Crystals of two elements: band gap and Debye temperature

The table lists the band gap and Debye temperature of 6 crystals of two elements, calculated with rSCAN in VASP. The mean atomic mass follows from the formula alone and does not come from the calculations.

```
crystal	band gap (eV)	mean atomic mass (u)	elastic Debye temperature (K)
ZrAs (rock salt)	0.0	83.07	385.8
HfPt (CsCl type)	0.0	186.79	185.8
TiPd3 (Cu3Au type)	0.0	91.78	411.2
GaSb (zinc blende)	0.4	95.74	277.2
GaAs (zinc blende)	0.9	72.32	337.1
SiC (zinc blende)	1.7	20.05	1199.3
```

On the whole, the Debye temperature and the mean atomic mass move in opposite directions, with a higher Debye temperature mostly matching a lower mean atomic mass. A departure from this pattern appears for TiPd3 and GaAs. The Debye temperature is higher for TiPd3 (411.2 K) than for GaAs (337.1 K), yet the mean atomic mass is higher for TiPd3 (91.78 u) than for GaAs (72.32 u). The highest Debye temperature in the table belongs to SiC, at 1199.3 K, and the lowest Debye temperature to HfPt, at 185.8 K.